Point defects in crystals that contain nitrogen: maximum gap near the Fermi level and maximum atomic spin moment

Listed here are 9 point defects in crystals that contain nitrogen with their maximum gap near the Fermi level and maximum atomic spin moment. All values were calculated with PBEsol in SIESTA. Before these calculations, all structures had been relaxed with r2SCAN.

```
crystal     crystal structure                                     defect  max. gap near the Fermi level (eV)  max. spin moment of an atom (μB)
AlN                  wurtzite                 Ge-doped, cell of 36 atoms                                 3.1                              0.22
GaAl3N4                    Cm                 Cd-doped, cell of 32 atoms                                 2.8                              0.23
SiN2                     Pa-3                 Sb-doped, cell of 24 atoms                                 2.7                              0.21
Si3N4                  P6_3/m  N vacancy (site 1 of 2), cell of 27 atoms                                 2.3                              0.20
Ga2B3N5                    Cm  N vacancy (site 2 of 5), cell of 29 atoms                                 1.6                              0.21
Si3Sn3N8                   Pm                  B-doped, cell of 28 atoms                                 1.5                              0.25
KH2N                   P2_1/m           N interstitial, cell of 33 atoms                                 1.0                              0.41
Sc3AlIn2N6               P31m               Sc vacancy, cell of 35 atoms                                 0.9                              0.70
Li2MnN2                 P-3m1                N vacancy, cell of 44 atoms                                 0.3                              2.69
```

Where the maximum atomic spin moment is larger, the maximum gap near the Fermi level is in most cases smaller. This does not hold for Ge-doped AlN and the N vacancy in Si3N4. The maximum atomic spin moment of Ge-doped AlN is larger (0.22 μB against 0.20 μB), while its maximum gap near the Fermi level is larger (3.1 eV against 2.3 eV). Among these crystals, the largest maximum atomic spin moment belongs to the N vacancy in Li2MnN2, at 2.69 μB, and the smallest to the N vacancy in Si3N4, at 0.20 μB.